# Surface energy, minimum direct gap, mean nearest-neighbour distance and ionisation energy for a set of films with (010) faces

The table below lists the surface energy, minimum direct gap, mean nearest-neighbour distance and ionisation energy of 10 films with (010) faces, calculated with PBEsol in the unnamed plane-wave code.

```
crystal             crystal structure    film  surface energy (J/m²)  minimum direct gap (eV)  mean nearest-neighbour distance (Å)  ionisation energy (eV)
ScInN2(010)                      C2/m   6.5 Å                  2.114                    0.329                               2.1170                    4.40
CaAgSb(010)                      Pnma   9.1 Å                  0.835                    0.374                               2.8395                    3.72
ZnCd2Hg3Te3S3(010)                 Cm  13.0 Å                  0.214                    0.507                               2.5036                    5.27
Al2In2PN3(010)                     Cm   8.8 Å                  1.001                    0.871                               1.9790                    5.36
Al2GaInSbAs3(010)                  Cm  10.4 Å                  0.636                    1.022                               2.4896                    5.01
AlIn4Sb5(010)                      Cm   4.6 Å                  0.399                    1.325                               2.7252                    4.88
SrW2O6(010)                      C2/m   8.8 Å                  0.989                    1.695                               1.9179                    5.89
Sc2TeS2(010)                     Immm   5.1 Å                  0.381                    1.719                               2.5195                    5.58
Mg2Cd3Te3Se2(010)                  Cm   6.7 Å                  0.367                    1.844                               2.6257                    5.52
Zn2SiO4(010)                     Pbam  14.0 Å                  0.993                    2.006                               1.8366                    5.68
```

As a general tendency, rather than a rule, the crystals with a higher ionisation energy are also those with a larger minimum direct gap. The tendency does not hold for ZnCd2Hg3Te3S3(010) and AlIn4Sb5(010). The ionisation energy is 5.27 eV for ZnCd2Hg3Te3S3(010) and 4.88 eV for AlIn4Sb5(010), but the minimum direct gap of ZnCd2Hg3Te3S3(010), 0.507 eV, is smaller than the 1.325 eV of AlIn4Sb5(010). Of the crystals in the table, Zn2SiO4(010) has the largest minimum direct gap (2.006 eV) and ScInN2(010) the smallest (0.329 eV).